**Status of the mean nearest-neighbour distance and band gap calculations for crystals that contain oxygen**

The table below lists the mean nearest-neighbour distance and band gap I have calculated so far for 11 crystals that contain oxygen, using r2SCAN+D3(BJ) in the unnamed code. The mean atomic mass column is taken from the formulas and not from any of the runs.

```
crystal                mean nearest-neighbour distance (Å)  band gap (eV)  mean atomic mass (u)
V2O5 (C2/c)                                         1.6886          1.644                    26
AlGaO3 (Cmc2_1)                                     1.8271          3.933                    29
SrO2 (I4/mmm)                                       1.8493          3.471                    40
AlCuO2 (P6_3/mmc)                                   1.8656          2.303                    31
LiOsO3 (R-3c)                                       1.9000          0.000                    49
HfTi3O8 (Immm)                                      1.9582          2.391                    38
GaCuO2 (I4mm)                                       1.9713          0.000                    41
LaTi2AgO6 (P4/mmm)                                  2.0795          2.292                    44
Na2La2Zr3O10 (I4/mmm)                               2.1025          3.860                    45
YIn3O6 (Pc)                                         2.1482          2.507                    53
LaZr2CuO6 (P4/mmm)                                  2.2022          1.177                    48
```

Of the crystals in the table, LaZr2CuO6 has the largest mean nearest-neighbour distance (2.2022 Å) and V2O5 the smallest mean nearest-neighbour distance (1.6886 Å). Broadly, a crystal with a larger mean nearest-neighbour distance also has a higher mean atomic mass in these results. The trend fails for LaTi2AgO6 and LiOsO3. LaTi2AgO6 leads in mean nearest-neighbour distance, 2.0795 Å to 1.9000 Å, and yet its mean atomic mass of 44 u is lower than the 49 u of LiOsO3.